Crystals of space group P4/mmm, elastic constant C12 and volume per atom

For 10 crystals of space group P4/mmm I calculated the elastic constant C12 and volume per atom with MACE-MPA-0, using MACE. The results are in the table below.

```
crystal    C12 (GPa)  volume per atom (Å³)
MgCu3O4        95.43                  9.54
HfNbV2N4      227.20                 10.27
LaPbB12        89.42                 10.54
MgAl2PbO6     106.50                 10.75
InNi6As       141.07                 12.30
Co3Pt2W5      193.13                 14.07
K2TaBiO6       42.02                 14.29
Mg5ZnS6        34.68                 17.56
LaBi2ClO4      74.05                 18.51
LiInSe         19.82                 26.35
```

Sorting by elastic constant C12 puts the crystals roughly, but not exactly, in order of falling volume per atom. Co3Pt2W5 does not fit the trend. Compared with MgCu3O4, its elastic constant C12 is higher (193.13 GPa against 95.43 GPa), while its volume per atom is larger (14.07 Å³ against 9.54 Å³). A further case is InNi6As compared with LaPbB12. Its elastic constant C12 is higher (141.07 GPa versus 89.42 GPa), and still the volume per atom comes out larger for InNi6As, at 12.30 Å³ against 10.54 Å³ for LaPbB12. The highest elastic constant C12 in the table belongs to HfNbV2N4 (227.20 GPa), the lowest to LiInSe (19.82 GPa).